Zinc vacancies and their defect formation energy, outward shift of the neighbours and maximum shift of a host atom

Below are 15 zinc vacancies. Their defect formation energy, outward shift of the neighbours and maximum shift of a host atom were calculated with PBEsol. The program was VASP.

| crystal | crystal structure | defect | defect formation energy (eV) | mean outward shift of neighbours (Å) | max. shift of a host atom (Å) |
|---|---|---|---|---|---|
| Zn5CdO6 | R3 | Zn vacancy (site 1 of 3), cell of 23 atoms | 5.490 | 0.2 | 0.506 |
| ZnCuO2 | P3m1 | Zn vacancy, cell of 35 atoms | 4.175 | 0.2 | 0.398 |
| MgZnSeS | P3m1 | Zn vacancy, cell of 35 atoms | 3.979 | 0.0 | 0.360 |
| HgZnTe2 | R3m | Zn vacancy, cell of 27 atoms | 1.824 | -0.1 | 0.357 |
| ZnGeAs2 | I-42d | Zn vacancy, cell of 31 atoms | 1.930 | -0.3 | 0.305 |
| Zn6TeSe3S2 | P3m1 | Zn vacancy (site 5 of 6), cell of 35 atoms | 1.550 | -0.2 | 0.290 |
| Zn5CdS6 | P3m1 | Zn vacancy (site 3 of 5), cell of 35 atoms | 3.998 | -0.1 | 0.283 |
| Zn2TeSe | R3m | Zn vacancy (next to 3 Se and 1 Te), cell of 27 atoms | 2.355 | -0.1 | 0.269 |
| Zn3BeO4 | I-42m | Zn vacancy (site 1 of 2), cell of 31 atoms | 4.965 | 0.2 | 0.219 |
| Zn2SeS | Cm | Zn vacancy (site 1 of 6), cell of 35 atoms | 3.233 | -0.1 | 0.175 |
| ZnO | I4/mmm | Zn vacancy, −0.8% biaxial strain in the (001) plane, cell of 31 atoms | 3.757 | 0.1 | 0.158 |
| MgZnCdS3 | P3m1 | Zn vacancy, cell of 23 atoms | 4.213 | 0.1 | 0.141 |
| Zn4CdS5 | R3m | Zn vacancy (site 4 of 4), cell of 29 atoms | 4.160 | 0.0 | 0.101 |
| ZnGeN2 | P3m1 | Zn vacancy, cell of 35 atoms | 3.907 | 0.0 | 0.096 |
| Mn2ZnTe3 | P-3m1 | Zn vacancy, cell of 23 atoms | -0.283 | 0.0 | 0.043 |

- The highest defect formation energy in the table belongs to the Zn vacancy in Zn5CdO6, at 5.490 eV. The lowest belongs to the Zn vacancy in Mn2ZnTe3, at -0.283 eV.
- Crystals with a larger outward shift of the neighbours mostly have a higher defect formation energy as well.
- Not every pair follows the trend. For the Zn vacancy in Mn2ZnTe3, the outward shift of the neighbours is 0.0 Å and the defect formation energy is -0.283 eV. For the Zn vacancy in Zn5CdS6, they are -0.1 Å and 3.998 eV. So the Zn vacancy in Mn2ZnTe3 has the larger outward shift of the neighbours but the lower defect formation energy.
- 4 crystals in the table contain tellurium. Their mean defect formation energy is 1.361 eV. The mean for the others is 3.982 eV.

We consider neutral defects only. The defect energies refer to exchange of atoms with the pure elements.